# Table: work function, mean nearest-neighbour distance and surface energy for films with (100) faces

Below are calculated work function, mean nearest-neighbour distance and surface energy for 10 films with (100) faces. The method throughout is r2SCAN, and the code is VASP.

```
crystal	crystal structure	film	work function (eV)	mean nearest-neighbour distance (Å)	surface energy (J/m²)
In(100)	I4/mmm	15.4 Å	3.94	3.2275	0.4
Ge2Sn3(100)	P4/mbm	8.0 Å	4.23	2.7850	0.3
TiTaSi2Ge2(100)	C2	6.4 Å	4.28	2.5648	1.8
YRu2Si2(100)	I4/mmm	6.2 Å	4.40	2.4965	2.4
CuAgAu2Sn2(100)	Immm	6.0 Å	4.49	2.7027	0.7
CuAg2Sn(100)	Pmmn	9.2 Å	4.54	2.7932	0.7
TiWSi2(100)	Pmn2_1	4.0 Å	4.57	2.5054	2.0
NiIrSi2(100)	Pmn2_1	3.4 Å	4.60	2.2223	2.0
Ag2PdO2(100)	Immm	9.2 Å	4.86	2.1277	1.4
CoNiSi4(100)	Pmmn	5.6 Å	4.98	2.2905	1.8
```

No crystal in the table has a work function above that of CoNiSi4(100) (4.98 eV) or below that of In(100) (3.94 eV). Crystals with a larger work function tend to have a smaller mean nearest-neighbour distance, though this is a tendency and not a strict rule. Take CuAg2Sn(100) (work function 4.54 eV, mean nearest-neighbour distance 2.7932 Å) and TiTaSi2Ge2(100) (work function 4.28 eV, mean nearest-neighbour distance 2.5648 Å). The first has the larger work function, but its mean nearest-neighbour distance is larger, which goes against the trend.